Using GPAW at the LDA level, we calculated the band gaps of 8 crystals that contain aluminium. The results are tabulated below. Structural relaxation was carried out separately, using PBEsol, before the properties were calculated. The calculations do not produce the mean atomic mass, which is determined by the formula of each crystal.

```
crystal              mean atomic mass (u)  band gap (eV)
ScAl2GaO6 (Imm2)                       26           2.60
ScAlCu2O4 (C2/m)                       33           2.06
AlGa4InN6 (Cm)                         42           1.66
YAl (CsCl type)                        58           0.00
AlGa3InAs5 (C2)                        73           0.31
AlSb (Cm)                              74           0.00
AlW3C2 (P6_3/mmc)                     100           0.00
Al2Cu2Ag2Au3 (P3m1)                   110           0.00
```

The 3 crystals that contain gallium have a mean band gap of 1.52 eV, compared with 0.41 eV for the rest. Sorting the table by band gap shows the mean atomic mass generally decreasing, with some exceptions. For AlGa3InAs5 and YAl the pattern is reversed: AlGa3InAs5 has the larger band gap (0.31 eV vs 0.00 eV) but the higher mean atomic mass (73 u vs 58 u).